Table of minimum direct gap, ionisation energy and electron affinity for films with (001) faces

Calculations with PBEsol in SIESTA provide the minimum direct gap, ionisation energy and electron affinity of 9 films with (001) faces, which are given in the table below. The calculations use structures that had previously been relaxed with r2SCAN.

| crystal | crystal structure | film | minimum direct gap (eV) | ionisation energy (eV) | electron affinity (eV) |
|---|---|---|---|---|---|
| Y2HfO5(001) | Cmcm | 16.1 Å | 3.685 | 4.23 | 0.68 |
| Sc2AlN3(001) | I4/mmm | 6.5 Å | 0.650 | 2.80 | 2.15 |
| NaSb(001) | P2_1/c | 11.0 Å | 0.934 | 3.21 | 2.36 |
| MgZnO2(001) | I4_1/amd | 10.6 Å | 2.935 | 4.38 | 2.75 |
| Cu2S(001) | P4_32_12 | 10.4 Å | 1.176 | 4.65 | 3.50 |
| YWN3(001) | C2/c | 11.6 Å | 1.605 | 5.39 | 3.80 |
| TaInO4(001) | P2/c | 10.3 Å | 2.627 | 6.63 | 4.00 |
| ZnSb(001) | Pbca | 12.1 Å | 0.720 | 4.52 | 4.16 |
| AgReO4(001) | I4_1/a | 8.5 Å | 2.091 | 7.10 | 5.13 |

AgReO4(001) shows the largest electron affinity in the table (5.13 eV), while the smallest belongs to Y2HfO5(001) (0.68 eV). A tendency can be seen in the table: a larger electron affinity mostly comes with a higher ionisation energy. Not every pair follows this pattern. For ZnSb(001) the electron affinity is 4.16 eV and for YWN3(001) it is 3.80 eV, so ZnSb(001) has the larger electron affinity, yet the ionisation energy of ZnSb(001), 4.52 eV, is lower than the 5.39 eV of YWN3(001).